For 10 crystals of space group R-3m I computed the elastic constant C11, Young's modulus, transverse speed of sound and longitudinal speed of sound using SevenNet-l3i5 as implemented in SevenNet. The values are collected below.

```
crystal,C11 (GPa),Young's modulus (GPa),transverse speed of sound (km/s),longitudinal speed of sound (km/s)
Cs4NbTlBr12,11.4,8.32,0.891,1.69
Cs3K2AgSb2,21.9,13.67,1.172,2.06
Cu3AuO2,114.2,8.43,0.585,3.17
Ba2CuO2F,63.8,31.19,1.546,3.43
Ir3Sn2S2,170.9,94.92,1.766,3.71
In2CO,185.1,92.43,2.115,4.44
Al4CoIr2,244.1,122.14,2.225,5.14
Hf2Sn3O10,310.0,150.27,2.554,5.21
Zr3Hf2O10,362.0,260.29,3.553,6.87
SiGe5N8,456.5,372.98,5.027,8.49
```

The Young's modulus ranges from 8.32 GPa for Cs4NbTlBr12 to 372.98 GPa for SiGe5N8. Where the transverse speed of sound is higher, the Young's modulus tends to be higher too, with some exceptions. Cs4NbTlBr12 does not fit this: its transverse speed of sound is higher than that of Cu3AuO2 (0.891 km/s against 0.585 km/s), yet its Young's modulus is lower (8.32 GPa against 8.43 GPa).